# A table of minimum optical phonon frequency, transverse speed of sound, Poisson's ratio and elastic constant C33 for crystals that contain mercury

We calculated the minimum optical phonon frequency, transverse speed of sound, Poisson's ratio and elastic constant C33 of 9 crystals that contain mercury with PBEsol, using VASP 6.6.1, and list them in the table.

```
crystal,min. optical phonon at Γ (cm⁻¹),transverse speed of sound (km/s),Poisson's ratio,C33 (GPa)
Zn2HgTe2S (P3m1),21.5,1.711,0.3373,97.0
Mg2HgSeS2 (P3m1),32.0,1.895,0.3674,85.0
ZnHg2S3 (I-4m2),23.7,1.735,0.3602,83.7
Hg4Te3Se (P3m1),16.8,1.300,0.3601,73.9
Cu2HgSiTe4 (I-42m),34.9,1.851,0.3236,72.6
Hg3Te2Se (I-4m2),18.8,1.319,0.3600,53.1
In2HgS4 (I-4),51.6,1.734,0.2765,44.3
Cu2HgI4 (P-42m),35.5,1.283,0.3078,28.5
CsHgSb (P6_3/mmc),25.9,1.405,0.2717,27.2
```

Among these crystals, CsHgSb has the lowest Poisson's ratio, 0.2717, and Mg2HgSeS2 the highest, 0.3674. Crystals with a higher elastic constant C33 tend to have a higher Poisson's ratio as well. One exception is Zn2HgTe2S, which has a higher elastic constant C33 than ZnHg2S3 (97.0 GPa against 83.7 GPa) but a lower Poisson's ratio (0.3373 against 0.3602). These results say nothing about whether every crystal listed can be synthesised, and some are known only as computed structures.